This entry records the Young's modulus, formation energy, elastic constant C12 and minimum direct gap of 6 crystals of four elements. The values came from PBE+D4 calculations run in CP2K 2026.2.

| crystal | structure | Young's modulus (GPa) | formation energy (eV/atom) | C12 (GPa) | minimum direct gap (eV) |
|---|---|---|---|---|---|
| Li2CdSiSe4 | I-4 | 39 | -0.7902 | 27.2 | 2.45 |
| Zn3HgSe2S2 | P3m1 | 63 | -0.6300 | 49.3 | 0.73 |
| NaCaIn3P4 | P-43m | 48 | -0.3165 | 38.2 | 0.59 |
| NaSrIn3P4 | P-43m | 32 | -0.2685 | 36.6 | 0.34 |
| AlBBiAs | P3m1 | 119 | 0.2290 | 39.4 | 0.28 |
| In4TeSe2S | P3m1 | 38 | -0.4582 | 20.3 | 0.23 |

- Of the crystals in the table, Zn3HgSe2S2 had the highest elastic constant C12 (49.3 GPa) and In4TeSe2S the lowest elastic constant C12 (20.3 GPa).
- The table showed a tendency for the Young's modulus to be higher in crystals whose elastic constant C12 was higher.
- One case ran the other way: Zn3HgSe2S2, with the higher elastic constant C12 (49.3 GPa against 39.4 GPa for AlBBiAs), had a Young's modulus of 63 GPa, lower than the 119 GPa of AlBBiAs.